Calculated mean nearest-neighbour distance, layer spacing and energy above the bulk of sheets that contain tellurium

Listed below are the mean nearest-neighbour distance, layer spacing and energy above the bulk of 10 sheets that contain tellurium. All values were calculated with PET-MAD-S 1.6+D3(BJ) in UPET 0.3.1.

```
crystal        form  mean nearest-neighbour distance (Å)  layer spacing (Å)  energy above the bulk (J/m²)
Bi2Te3     2 layers                               3.0922             10.601                          0.33
Bi4Sb2Te9  2 layers                               3.0536             10.587                          0.33
Bi3SbTe6   3 layers                               3.0487             10.577                          0.34
LaScTe3    2 layers                               2.8891             10.376                          0.27
Sb2Te2S    2 layers                               2.8946              9.951                          0.42
In2TeSe    3 layers                               2.7418              8.613                          0.28
In4TeSeS2  2 layers                               2.5854              8.528                          0.29
Al2TeSe    2 layers                               2.5449              8.462                          0.25
GeBiTe3    4 layers                               2.6718              7.288                          0.30
In2Te5     2 layers                               2.8139              6.856                          0.32
```

In general, the layer spacing is larger for crystals whose mean nearest-neighbour distance is larger. Compared with In4TeSeS2, In2Te5 has the larger mean nearest-neighbour distance (2.8139 Å against 2.5854 Å), yet its layer spacing is smaller, at 6.856 Å against 8.528 Å. The mean nearest-neighbour distance is largest for Bi2Te3 (3.0922 Å) and smallest for Al2TeSe (2.5449 Å).